Here are 9 crystals of space group P3m1 with their mean nearest-neighbour distance and density. Every value comes from a PBE+D3(BJ) calculation run in VASP.

| crystal | mean nearest-neighbour distance (Å) | density (g/cm³) |
|---|---|---|
| ReTeS | 2.5267 | 9.5 |
| ReWSe2S2 | 2.4424 | 9.0 |
| Ta2NbWSe8 | 2.5804 | 8.4 |
| Nb2Mo2Se7S | 2.5399 | 6.6 |
| Ga2Tl2SeS3 | 2.5086 | 6.0 |
| Al3In3Sb2N4 | 2.2085 | 5.9 |
| TiMo2Se3S3 | 2.4475 | 5.7 |
| In2SbAs | 2.6994 | 5.6 |
| TiNbSnS6 | 2.4842 | 4.2 |

In2SbAs has the largest mean nearest-neighbour distance in the table, at 2.6994 Å, and Al3In3Sb2N4 the smallest, at 2.2085 Å. Knowing the mean nearest-neighbour distance of a crystal here tells you little about its density. The mean nearest-neighbour distance barely differs between ReWSe2S2 (2.4424 Å) and TiMo2Se3S3 (2.4475 Å), but the density clearly does, at 9.0 g/cm³ and 5.7 g/cm³.